The table below lists the mean nearest-neighbour distance, density and formation energy of 6 crystals of the CsCl type that contain palladium, calculated with MACE-MPA-0 in MACE.

\begin{tabular}{lrrr}
\hline
crystal & mean nearest-neighbour distance (Å) & density (g/cm³) & formation energy (eV/atom) \\
\hline
NiPd & 2.5888 & 10.3 & 0.076 \\
CoPd & 2.6100 & 10.0 & 0.181 \\
HfPd & 2.8812 & 12.8 & -0.635 \\
FePd & 2.6516 & 9.4 & 0.058 \\
ZrPd & 2.9094 & 8.7 & -0.591 \\
TiPd & 2.7589 & 7.9 & -0.465 \\
\hline
\end{tabular}

Sorting the table by mean nearest-neighbour distance shows the formation energy changing in the opposite direction in most cases, if not in all. Compare CoPd with NiPd. The former has the larger mean nearest-neighbour distance, 2.6100 Å against 2.5888 Å, but its formation energy is higher, 0.181 eV/atom against 0.076 eV/atom. For TiPd 2.7589 Å, ZrPd 2.9094 Å, HfPd 2.8812 Å, the mean nearest-neighbour distance does not move the same way at every step as the changing element descends its group.